Below are maximum atomic spin moment and maximum gap near the Fermi level for 14 point defects in crystals that contain silver. The values come from r2SCAN calculations run in GPAW 26.7.0.

```
crystal     crystal structure                              defect  max. spin moment of an atom (μB)  max. gap near the Fermi level (eV)
AlAgSiO4                  I-4           B-doped, cell of 35 atoms                              0.14                               2.595
Na4AgCl5                 Immm          Se-doped, cell of 30 atoms                              0.18                               2.554
AlAgO2                   R-3m        Ag vacancy, cell of 27 atoms                              0.10                               2.013
Na3AgS2                  Ibam  S-on-Ag antisite, cell of 24 atoms                              0.25                               1.966
Cs2InAgF6               Fm-3m                             8.33% O                              0.41                               1.956
AlGaAg2S4                 I-4        Ga vacancy, cell of 31 atoms                              0.22                               1.841
AlAgS2                  I-42d          Pb-doped, cell of 32 atoms                              0.12                               1.425
LiGa2AgTe4                I-4          Mn-doped, cell of 32 atoms                              4.09                               1.151
KAgO2                    Cmcm                              25% Sr                              0.21                               1.116
Cu3AgI4                 P-43m          Cd-doped, cell of 32 atoms                              0.20                               0.948
Ag3AsS3                   R3c                              25% Si                              0.24                               0.605
K2AgAs                   Cmcm                              25% Sn                              0.18                               0.587
AgGaS2                  I-42d                            12.5% Pt                              0.53                               0.454
K2AgBi                   Cmcm                              25% Ge                              0.13                               0.410
```

The maximum gap near the Fermi level ranges from 0.410 eV for K2AgBi with 25% Ge to 2.595 eV for B-doped AlAgSiO4. Here the maximum gap near the Fermi level varies without a clear connection to the maximum atomic spin moment. Split the table into the 3 crystals that contain potassium and the rest. The mean maximum gap near the Fermi level is 0.704 eV in the first group and 1.592 eV in the second.